# A survey of crystals that contain tellurium: computed minimum direct gaps

The following table reports calculated values of the minimum direct gaps for 8 crystals that contain tellurium, obtained at the SCAN level in VASP 6.6.1. All crystals were first relaxed at the PBEsol level, and these structures were then used throughout. Only the mean atomic mass is independent of the calculations, being determined by the formula alone.

```
crystal     structure  mean atomic mass (u)  minimum direct gap (eV)
BaHgTe2          R-3m                148.28                    0.416
Cd3HgTe4        P-43m                131.03                    0.463
Pb5TeSe2S2       I4mm                138.57                    0.463
LiBiTeSe       Pmn2_1                105.62                    1.084
RuTe2            Pnnm                118.76                    1.179
CaZnTe2          R-3m                 90.16                    1.399
CsLaTe2          R-3m                131.75                    2.327
Cs2CdTe2O6       R-3m                 66.31                    4.005
```

At one end of the range of minimum direct gaps stands Cs2CdTe2O6 with 4.005 eV, at the other BaHgTe2 with 0.416 eV. On the whole, the minimum direct gap and the mean atomic mass move in opposite directions: where the minimum direct gap is larger, the mean atomic mass is usually lower. One departure from the trend concerns CsLaTe2 and LiBiTeSe. Although the minimum direct gap of CsLaTe2 is larger, at 2.327 eV compared with 1.084 eV, its mean atomic mass is higher, 131.75 u against 105.62 u.